# Lattice parameter a, c-axis product of resistivity and mean free path and Drude plasma energy of crystals of space group R-3m that contain platinum

Below, the table shows the lattice parameter a, c-axis product of resistivity and mean free path and Drude plasma energy of 8 crystals of space group R-3m that contain platinum, as we calculate them with PBE in VASP. The formula of each crystal fixes its mean atomic mass, so this column is not a result of the calculations.

<table>
<tr><th>crystal</th><th>mean atomic mass (u)</th><th>a (Å)</th><th>c-axis product of resistivity and mean free path (×10⁻¹⁶ Ω m²)</th><th>Drude plasma energy (eV)</th></tr>
<tr><td>CoNi2Pt</td><td>92.85</td><td>2.623</td><td>9.96</td><td>6.42</td></tr>
<tr><td>FeNi2Pt</td><td>92.08</td><td>2.642</td><td>10.35</td><td>6.19</td></tr>
<tr><td>Co2PtRh</td><td>103.96</td><td>2.674</td><td>8.88</td><td>6.38</td></tr>
<tr><td>Ni2PdPt</td><td>104.72</td><td>2.706</td><td>6.15</td><td>6.38</td></tr>
<tr><td>NiPt</td><td>126.89</td><td>2.717</td><td>7.22</td><td>6.56</td></tr>
<tr><td>CuPt</td><td>129.31</td><td>2.742</td><td>13.32</td><td>6.76</td></tr>
<tr><td>PdPt</td><td>150.75</td><td>2.789</td><td>4.67</td><td>7.25</td></tr>
<tr><td>CoPtSe2</td><td>102.99</td><td>3.386</td><td>14.44</td><td>3.55</td></tr>
</table>

The highest Drude plasma energy we find is that of PdPt, 7.25 eV, and the lowest Drude plasma energy is that of CoPtSe2, 3.55 eV. As a rule, the table shows a higher mean atomic mass for crystals whose Drude plasma energy is higher. CoNi2Pt does not follow this trend. Its Drude plasma energy is higher than that of Co2PtRh (6.42 eV against 6.38 eV), but its mean atomic mass is lower (92.85 u against 103.96 u). The mean Drude plasma energy is 5.45 eV for the 3 crystals that contain cobalt, compared with 6.63 eV for the rest of the table.